The band gap, ionisation energy and electron affinity reported here for 10 sheets that contain tellurium are calculated values. I obtained them with r2SCAN+rVV10, as implemented in VASP 6.6.1, and list them in the table. All calculations start from structures that I relaxed previously with rev-vdW-DF2.

| crystal | form | band gap (eV) | ionisation energy (eV) | electron affinity (eV) |
|---|---|---|---|---|
| CrSiTe3 | 2 layers | 0.7 | 5.2 | 4.540 |
| Sb4Te5Se | single layer | 0.8 | 5.1 | 4.293 |
| Sn2BiSb3Te8 | single layer | 0.8 | 5.0 | 4.214 |
| GeSnBi4Te8 | single layer | 0.9 | 5.1 | 4.242 |
| Mo2Te3Se | 2 layers | 1.0 | 4.7 | 3.800 |
| MoTe2 | 3 layers | 1.0 | 5.0 | 4.004 |
| WTe2 | 2 layers | 1.1 | 4.8 | 3.664 |
| PbBi2Te4 | parallel, Te over Te | 1.2 | 5.5 | 4.326 |
| WTeSe | 2 layers | 1.2 | 4.9 | 3.766 |
| WMoTe4 | single layer | 1.2 | 4.9 | 3.734 |

- As a rule, though not without exception, a crystal with a higher ionisation energy also has a larger electron affinity here.
- An exception is WMoTe4: its ionisation energy of 4.9 eV is higher than that of Mo2Te3Se (4.7 eV), but its electron affinity is smaller, 3.734 eV compared with 3.800 eV.
- Of the crystals in the table, CrSiTe3 has the largest electron affinity, 4.540 eV, and WTe2 has the smallest, 3.664 eV.